### Maximum shift of a host atom and outward shift of the neighbours across a set of point defects in crystals that contain iron

None of the values in this table are measured. The maximum shift of a host atom and outward shift of the neighbours of these 7 point defects in crystals that contain iron come from EAM calculations carried out in LAMMPS.

\begin{tabular}{lrrrr}
\hline
crystal & crystal structure & defect & max. shift of a host atom (Å) & mean outward shift of neighbours (Å) \\
\hline
Fe4Co3Ni & Im-3m & Fe-on-Ni antisite, cell of 32 atoms & 0.002 & 0.00 \\
Fe2CoNi4Pd & Pmmm & Ni vacancy (site 1 of 3), cell of 31 atoms & 0.067 & -0.02 \\
FeNi4 & I4/m & Fe vacancy, cell of 29 atoms & 0.041 & -0.03 \\
FeNi6Pt & P4/mmm & Fe vacancy, cell of 31 atoms & 0.038 & -0.03 \\
FeNiPd2 & P2/m & Ni-on-Pd antisite (next to 2 Fe, 4 Ni and 6 Pd), cell of 32 atoms & 0.038 & -0.03 \\
FeCo6Pt & P4/mmm & Co vacancy (next to 8 Co and 4 Pt), cell of 31 atoms & 0.108 & -0.04 \\
Fe2Ni & I4/mmm & Fe vacancy, −0.5\% biaxial strain in the (001) plane, cell of 26 atoms & 0.177 & -0.05 \\
\hline
\end{tabular}

Here maximum shift of a host atom and outward shift of the neighbours tend to go in opposite directions: where the maximum shift of a host atom is larger, the outward shift of the neighbours is mostly smaller. The tendency does not hold everywhere. Take the Ni vacancy in Fe2CoNi4Pd and the Fe vacancy in FeNi6Pt: the Ni vacancy in Fe2CoNi4Pd has the larger maximum shift of a host atom, 0.067 Å against 0.038 Å, but its outward shift of the neighbours of -0.02 Å is larger than the -0.03 Å of the Fe vacancy in FeNi6Pt.